Point defects in crystals that contain silicon, calculated density of states near the Fermi level, change in volume per atom and distance to the site's neighbours

This table holds calculated density of states near the Fermi level, change in volume per atom and distance to the site's neighbours for 14 point defects in crystals that contain silicon. The calculations used PBE and were run in VASP.

| crystal | crystal structure | defect | DOS within 0.4 eV of the Fermi level (states/eV per atom) | change in volume (%) | mean distance to neighbours (Å) |
|---|---|---|---|---|---|
| Ti4Si3Ge | Fmmm | Ga-doped, cell of 32 atoms | 0.6 | -0.12 | 2.764 |
| YbScSi2 | Amm2 | 12.5% Ga, +0.75% biaxial strain in the (100) plane | 0.6 | 0.96 | 2.493 |
| HfNi2Si2 | I4/mmm | 10% Ga, −1.6% biaxial strain in the (001) plane | 0.6 | 0.69 | 2.346 |
| GdRu2Si2 | I4/mmm | 25% Au | 0.6 | 1.49 | 2.524 |
| ScNiSi | Pnma | 25% Hf | 0.6 | -0.45 | 2.982 |
| HfTaSi | Fmmm | 25% Nb | 0.5 | 0.25 | 3.097 |
| WMoSiC | Pmm2 | 12.5% N, +0.5% biaxial strain in the (100) plane | 0.5 | -0.21 | 2.236 |
| TiSi | Pnma | 12.5% Ta | 0.4 | 0.28 | 2.649 |
| NbSi2 | P6_222 | 16.7% As | 0.3 | 1.91 | 2.894 |
| Pt4Si3Ge | Pm | 8.33% As | 0.3 | 1.12 | 2.745 |
| PdPtSi2 | Pmc2_1 | 12.5% Sn, +2.4% biaxial strain in the (010) plane | 0.3 | 2.63 | 2.777 |
| PtIrSi2 | P2_1/m | 12.5% Ga | 0.2 | 0.87 | 2.582 |
| Si4GeC3 | P-43m | 6.25% Al | 0.2 | 0.60 | 2.142 |
| Si3C | R3m | In-doped, cell of 28 atoms | 0.1 | 3.27 | 2.347 |

- Of all crystals listed, HfTaSi with 25% Nb has the largest distance to the site's neighbours (3.097 Å) and Si4GeC3 with 6.25% Al the smallest (2.142 Å).
- For these crystals, the density of states near the Fermi level and the distance to the site's neighbours appear unrelated.
- Splitting the table, the 3 crystals that contain carbon average 2.242 Å in distance to the site's neighbours. The others average 2.714 Å.